Density of states near the Fermi level and volume per atom in crystals of two elements

Calculations with SCAN+rVV10 in VASP provide the density of states near the Fermi level and volume per atom of the 9 crystals of two elements compiled below. Mean atomic masses were determined from the formulas and are not computed results.

| crystal | mean atomic mass (u) | DOS within 0.2 eV of the Fermi level (states/eV per atom) | volume per atom (Å³) |
|---|---|---|---|
| GeTe (P3m1) | 100.11 | 0.135 | 30.2 |
| MoB (I4_1/amd) | 53.38 | 0.305 | 10.2 |
| CoGe2 (fluorite) | 68.06 | 0.416 | 14.3 |
| AgO (P4_2/mmc) | 61.93 | 0.435 | 14.3 |
| Ti5Ir3 (P4/mmm) | 102.00 | 0.579 | 14.8 |
| KN2 (I4/mmm) | 22.37 | 0.601 | 17.7 |
| TiAl (P4/mmm) | 37.42 | 0.760 | 16.0 |
| Rh2Ru (Immm) | 102.30 | 0.859 | 13.4 |
| TiMo (Cmmm) | 71.91 | 1.107 | 15.7 |

The table reveals no consistent connection between mean atomic mass and density of states near the Fermi level. GeTe (100.11 u) and Ti5Ir3 (102.00 u) are nearly matched in mean atomic mass. Their density of states near the Fermi level, by contrast, is 0.135 states/eV per atom and 0.579 states/eV per atom, respectively. Among the entries, the highest density of states near the Fermi level belongs to TiMo, at 1.107 states/eV per atom, and the lowest to GeTe, at 0.135 states/eV per atom.